### Computed mean nearest-neighbour distance and work function for films that contain thallium

Calculated values of mean nearest-neighbour distance and work function for 15 films that contain thallium are collected in the table. All calculations used PBE and were run in VASP 6.6.1.

| crystal | crystal structure | film | mean nearest-neighbour distance (Å) | work function (eV) |
|---|---|---|---|---|
| TlBiSe2(11-20) | R-3m | 6.5 Å | 2.994 | 4.317 |
| InTl(10-10) | R-3m | 4.0 Å | 3.129 | 3.750 |
| TlSbTe2(11-20) | R-3m | 6.7 Å | 3.133 | 4.340 |
| Al2InTlCu2(110) | – | 9 Å, Tl at the surface | 2.613 | 4.193 |
| TlMo3Te3(0001) | P6_3/m | 11.5 Å | 2.823 | 4.522 |
| NaTl3Cd2(110) | – | 8 Å, Cd at the surface | 3.288 | 3.762 |
| KTl2Bi(110) | Heusler | 8.6 Å | 3.468 | 3.001 |
| TlBi2(11-20) | P6/mmm | 14.4 Å | 3.281 | 3.861 |
| TlBiS2(11-20) | R-3m | 6.2 Å | 2.877 | 4.323 |
| NaTl(110) | – | 8 Å, Na at the surface | 3.280 | 3.128 |
| NaTl3Pb2(110) | – | 8 Å, Pb at the surface | 3.319 | 3.754 |
| Zr9AlTl2(111) | – | 8 Å, Tl at the surface | 3.009 | 4.078 |
| YbTlSeS(11-20) | R3m | 6.3 Å | 2.800 | 4.649 |
| In2Tl3(0001) | – | 14 Å, In at the surface | 3.426 | 3.738 |
| GdTl3(111) | Cu3Au type | 5.5 Å | 3.181 | 3.439 |

The work function broadly decreases as the mean nearest-neighbour distance increases across the table. The trend does not hold for TlSbTe2(11-20) relative to Al2InTlCu2(110). The mean nearest-neighbour distance is larger for TlSbTe2(11-20) (3.133 Å) than for Al2InTlCu2(110) (2.613 Å), while the work function is larger for TlSbTe2(11-20) (4.340 eV) than for Al2InTlCu2(110) (4.193 eV). The smallest mean nearest-neighbour distance, 2.613 Å, belongs to Al2InTlCu2(110), and the largest, 3.468 Å, to KTl2Bi(110).